## A table of crystals of space group P-43m that contain arsenic and their density, lattice parameter a, bulk modulus and minimum optical phonon frequency

The table lists 7 crystals of space group P-43m that contain arsenic. For each one it gives the density, lattice parameter a, bulk modulus and minimum optical phonon frequency. All values were calculated with GFN1-xTB in tblite 0.8.0.

| crystal | density (g/cm³) | a (Å) | bulk modulus (GPa) | min. optical phonon at Γ (cm⁻¹) |
|---|---|---|---|---|
| B4AsN3 | 4.29 | 3.96 | 280 | 366.33 |
| In4AsN3 | 6.16 | 5.38 | 70 | 47.55 |
| Al4AsP3 | 2.67 | 5.55 | 70 | 97.33 |
| Al4As3P | 3.50 | 5.57 | 68 | 66.26 |
| Ga4As3P | 4.70 | 5.74 | 61 | 67.19 |
| Ga4SbAs3 | 5.12 | 5.87 | 57 | 48.26 |
| In4As3P | 5.37 | 6.05 | 56 | 17.87 |

In most cases, the crystal with the higher density has the lower minimum optical phonon frequency. Not every crystal fits. B4AsN3 has a higher density than Al4AsP3, 4.29 g/cm³ against 2.67 g/cm³. Yet its minimum optical phonon frequency is higher, 366.33 cm⁻¹ against 97.33 cm⁻¹.